# Computed band gaps, crystals of space group I-42m

Given: the band gaps of 17 crystals of space group I-42m, as calculated with LDA in FLEUR MaX-R8.1. Structures: relaxed with PBEsol before the calculations reported here. Unlike the other columns, the mean atomic mass comes from the formula, not from the calculations.

```json
[
  {"crystal": "SrCaTi2O6", "band gap (eV)": 2.17, "mean atomic mass (u)": 31.9},
  {"crystal": "Be2GaCuS4", "band gap (eV)": 2.06, "mean atomic mass (u)": 34.9},
  {"crystal": "LaYSc2O6", "band gap (eV)": 3.23, "mean atomic mass (u)": 41.4},
  {"crystal": "SrEuTi2O6", "band gap (eV)": 0.00, "mean atomic mass (u)": 43.1},
  {"crystal": "Zr2HfTiO8", "band gap (eV)": 3.37, "mean atomic mass (u)": 44.7},
  {"crystal": "TiCu4S4", "band gap (eV)": 1.38, "mean atomic mass (u)": 47.8},
  {"crystal": "AlGa2InP4", "band gap (eV)": 1.36, "mean atomic mass (u)": 50.6},
  {"crystal": "ZrHf2TiO8", "band gap (eV)": 3.33, "mean atomic mass (u)": 52.0},
  {"crystal": "LaSc2BiO6", "band gap (eV)": 2.20, "mean atomic mass (u)": 53.4},
  {"crystal": "Al4SbAs3", "band gap (eV)": 1.02, "mean atomic mass (u)": 56.8},
  {"crystal": "ZrHf2TiS8", "band gap (eV)": 0.54, "mean atomic mass (u)": 62.7},
  {"crystal": "Cu2ZnSnSe4", "band gap (eV)": 0.00, "mean atomic mass (u)": 78.4},
  {"crystal": "ZrZnAg2Se4", "band gap (eV)": 0.84, "mean atomic mass (u)": 86.0},
  {"crystal": "ZrHf2TiSe8", "band gap (eV)": 0.21, "mean atomic mass (u)": 94.0},
  {"crystal": "In4SbAs3", "band gap (eV)": 0.00, "mean atomic mass (u)": 100.7},
  {"crystal": "AlGaIn2Sb4", "band gap (eV)": 0.00, "mean atomic mass (u)": 101.7},
  {"crystal": "In2Ag7Au5Sn2", "band gap (eV)": 0.00, "mean atomic mass (u)": 137.9}
]
```

Crystals with a larger band gap mostly have a lower mean atomic mass. An exception: Al4SbAs3 has a larger band gap than SrEuTi2O6 (1.02 eV against 0.00 eV), and still its mean atomic mass of 56.8 u is higher than that of SrEuTi2O6, 43.1 u. Averaged over the 6 crystals that contain oxygen, the band gap is 2.38 eV, against 0.67 eV for the others. Across ZrHf2TiO8 3.33 eV, ZrHf2TiS8 0.54 eV, ZrHf2TiSe8 0.21 eV, where one element moves down its group, the band gap drops step by step.